The basal-plane Drude plasma energy, elastic constant C33 and Poisson's ratio of 14 crystals that contain titanium are given in the table below. None of these values is measured: each was calculated with PBE in VASP 6.6.1.

| crystal | basal-plane Drude plasma energy (eV) | C33 (GPa) | Poisson's ratio |
|---|---|---|---|
| TiNbSi2 (P4/mmm) | 3.89 | 311.3 | 0.3531 |
| ZrTiN2 (P4/mmm) | 7.55 | 551.9 | 0.2357 |
| TiTaCN (P4/mmm) | 7.52 | 655.8 | 0.2338 |
| Ti3CN2 (P-3m1) | 6.40 | 500.7 | 0.2095 |
| TiAl2Ag (P4/mmm) | 3.89 | 149.9 | 0.2700 |
| TiTaRu2 (P4/mmm) | 4.46 | 291.9 | 0.3538 |
| TiTaCo2 (P4/mmm) | 4.98 | 308.4 | 0.3432 |
| TiAlN2 (P-4m2) | 4.16 | 277.8 | 0.3093 |
| Hf2TiC3 (P-3m1) | 3.51 | 461.6 | 0.2030 |
| TiVC (R3m) | 3.98 | 247.8 | 0.3797 |
| TiNbRu2 (P4/mmm) | 4.99 | 314.2 | 0.3323 |
| TiW2 (I4/mmm) | 6.84 | 315.8 | 0.3747 |
| HfTiN2 (P4/mmm) | 7.76 | 593.5 | 0.2376 |
| TiAs (NiAs type) | 2.87 | 193.1 | 0.2668 |

There is a general tendency for the elastic constant C33 to be higher where the basal-plane Drude plasma energy is higher. TiTaRu2 and Hf2TiC3 are a case where the tendency fails, since TiTaRu2 has the higher basal-plane Drude plasma energy (4.46 eV compared with 3.51 eV) but an elastic constant C33 that is lower (291.9 GPa compared with 461.6 GPa). HfTiN2 comes out with the highest basal-plane Drude plasma energy in the table, 7.76 eV, whilst TiAs has the lowest basal-plane Drude plasma energy, 2.87 eV.